## Calculated elastic constant C44, longitudinal speed of sound, density and elastic constant C11 of crystals of three elements

All elastic constant C44, longitudinal speed of sound, density and elastic constant C11 values in the following table come from PBE calculations in VASP. The table covers 8 crystals of three elements.

```json
[
  {"crystal": "Ta3MoC4 (Pm-3m)", "C44 (GPa)": 171.61, "longitudinal speed of sound (km/s)": 6.889, "density (g/cm³)": 12.9, "C11 (GPa)": 725.23},
  {"crystal": "TaNbMo3 (R3m)", "C44 (GPa)": 108.57, "longitudinal speed of sound (km/s)": 5.612, "density (g/cm³)": 11.2, "C11 (GPa)": 350.98},
  {"crystal": "HfZnO3 (R3c)", "C44 (GPa)": 74.93, "longitudinal speed of sound (km/s)": 5.717, "density (g/cm³)": 8.2, "C11 (GPa)": 287.72},
  {"crystal": "Li2SnN2 (P-3m1)", "C44 (GPa)": 87.20, "longitudinal speed of sound (km/s)": 6.636, "density (g/cm³)": 5.2, "C11 (GPa)": 264.93},
  {"crystal": "Y4PN3 (Pm-3m)", "C44 (GPa)": 90.13, "longitudinal speed of sound (km/s)": 6.941, "density (g/cm³)": 5.3, "C11 (GPa)": 261.51},
  {"crystal": "TiNiSb (half-Heusler)", "C44 (GPa)": 57.64, "longitudinal speed of sound (km/s)": 5.298, "density (g/cm³)": 7.2, "C11 (GPa)": 201.52},
  {"crystal": "Zr3Si3N8 (R3)", "C44 (GPa)": 65.67, "longitudinal speed of sound (km/s)": 6.971, "density (g/cm³)": 4.6, "C11 (GPa)": 200.82},
  {"crystal": "Al4Sb3As (P-43m)", "C44 (GPa)": 38.96, "longitudinal speed of sound (km/s)": 4.854, "density (g/cm³)": 4.0, "C11 (GPa)": 82.07}
]
```

The density ranges from 4.0 g/cm³ for Al4Sb3As up to 12.9 g/cm³ for Ta3MoC4. A higher density tends to come with a higher elastic constant C11 here, although the pattern is not strict.

Compare TiNiSb with Li2SnN2: with density values of 7.2 g/cm³ and 5.2 g/cm³, the density of TiNiSb is higher. Its elastic constant C11, however, is lower, at 201.52 GPa against 264.93 GPa. Among the 3 crystals that contain nitrogen, the density averages 5.0 g/cm³. The remaining crystals average 8.7 g/cm³. PBE usually gives volumes slightly larger than measured, and so densities that are slightly too low.